# Calculated volume per atom, Fermi velocity and density of states near the Fermi level for crystals of two elements

For 12 crystals of two elements we have calculated the volume per atom, Fermi velocity and density of states near the Fermi level with PBE, using VASP, and the results are collected in the following table.

<table>
<tr><th>crystal</th><th>structure</th><th>volume per atom (Å³)</th><th>mean Fermi velocity (×10⁵ m/s)</th><th>DOS within 0.2 eV of the Fermi level (states/eV per atom)</th></tr>
<tr><td>CuRu</td><td>R-3m</td><td>13.061</td><td>3.83</td><td>1.2</td></tr>
<tr><td>Fe2Ni</td><td>antifluorite</td><td>13.766</td><td>2.58</td><td>1.1</td></tr>
<tr><td>FeCo3</td><td>Pmm2</td><td>11.062</td><td>2.16</td><td>1.1</td></tr>
<tr><td>NbIr</td><td>Pmma</td><td>16.278</td><td>4.09</td><td>1.0</td></tr>
<tr><td>TiIn</td><td>P4/mmm</td><td>19.271</td><td>3.50</td><td>0.9</td></tr>
<tr><td>InTe2</td><td>P-3m1</td><td>31.098</td><td>7.34</td><td>0.6</td></tr>
<tr><td>CdSb</td><td>rock salt</td><td>27.381</td><td>10.15</td><td>0.6</td></tr>
<tr><td>PtAs2</td><td>CdI2 type</td><td>19.000</td><td>10.12</td><td>0.5</td></tr>
<tr><td>AuSn2</td><td>I4/mmm</td><td>24.291</td><td>9.39</td><td>0.4</td></tr>
<tr><td>NbZn3</td><td>Cu3Au type</td><td>15.293</td><td>5.35</td><td>0.4</td></tr>
<tr><td>LiAg2</td><td>CdI2 type</td><td>16.942</td><td>10.96</td><td>0.3</td></tr>
<tr><td>Zn3Au</td><td>Fm-3m</td><td>15.596</td><td>13.73</td><td>0.2</td></tr>
</table>

On the whole, crystals with a higher Fermi velocity tend to have a lower density of states near the Fermi level, although the trend is not without exceptions. CdSb is one case that doesn't fit. Its Fermi velocity of 10.15 ×10⁵ m/s is higher than the 5.35 ×10⁵ m/s of NbZn3. Its density of states near the Fermi level of 0.6 states/eV per atom is higher than the 0.4 states/eV per atom of NbZn3. In the table, Zn3Au has the highest Fermi velocity and FeCo3 the lowest, with values of 13.73 ×10⁵ m/s and 2.16 ×10⁵ m/s respectively.